# Calculated surface energy and band gap for films with (11-20) faces that contain lead

The 12 films with (11-20) faces that contain lead in the table below are compared by their surface energy and band gap. Every entry is a calculated value, obtained with PBE as implemented in the unnamed code.

| crystal | crystal structure | film | surface energy (J/m²) | band gap (eV) |
|---|---|---|---|---|
| SiGe2Pb(11-20) | P3m1 | 4.2 Å | 0.53 | 0.0 |
| Ge2PbC(11-20) | P-6m2 | 9.8 Å | 0.52 | 0.0 |
| GePb3C2(11-20) | P3m1 | 4.0 Å | 0.48 | 0.5 |
| Ge2SnPb3C2(11-20) | P3m1 | 10.3 Å | 0.44 | 0.0 |
| GaHg2PtPb2(11-20) | R-3m | 9.5 Å | 0.41 | 0.0 |
| Pb4TeSeS2(11-20) | R3m | 6.6 Å | 0.38 | 0.7 |
| Si3Sn2Pb3(11-20) | P3m1 | 4.4 Å | 0.25 | 0.0 |
| Pb4SeS3(11-20) | R-3m | 8.6 Å | 0.24 | 1.3 |
| SnPbSe2(11-20) | R-3m | 8.7 Å | 0.20 | 1.0 |
| SnPbTeS(11-20) | R3m | 8.8 Å | 0.17 | 1.0 |
| SrPbCl4(11-20) | R-3m | 5.0 Å | 0.13 | 4.1 |
| CdPbTeS(11-20) | R3m | 8.5 Å | 0.10 | 1.8 |

Crystals with a higher surface energy tend, on the whole, to have a smaller band gap. The tendency does not hold everywhere. For GePb3C2(11-20), the surface energy is 0.48 J/m², above the 0.25 J/m² of Si3Sn2Pb3(11-20), but the band gap of GePb3C2(11-20), 0.5 eV, is larger than that of Si3Sn2Pb3(11-20), 0.0 eV. Among these crystals, SiGe2Pb(11-20) has the highest surface energy, at 0.53 J/m², and CdPbTeS(11-20) the lowest, at 0.10 J/m².